Elastic constant C12 and formation energy of crystals of space group P-4m2

The table below lists the elastic constant C12 and formation energy of 7 crystals of space group P-4m2, as calculated with PBEsol in GPAW.

| crystal | C12 (GPa) | formation energy (eV/atom) |
|---|---|---|
| MgZnO2 | 70.38 | -2.0473 |
| NaCdCuTe2 | 22.32 | -0.2540 |
| Si3Sn | 29.58 | 0.1111 |
| HgCdTe2 | 24.78 | -0.2730 |
| In3AuP2Te2 | 37.21 | -0.1791 |
| In3AgP2Te2 | 32.36 | -0.1990 |
| NaMgCuTe2 | 19.28 | -0.4331 |

The elastic constant C12 gives little indication of the formation energy here, since the two do not follow each other in any clear way. Of the crystals in the table, Si3Sn has the highest formation energy, at 0.1111 eV/atom, and MgZnO2 the lowest formation energy, at -2.0473 eV/atom.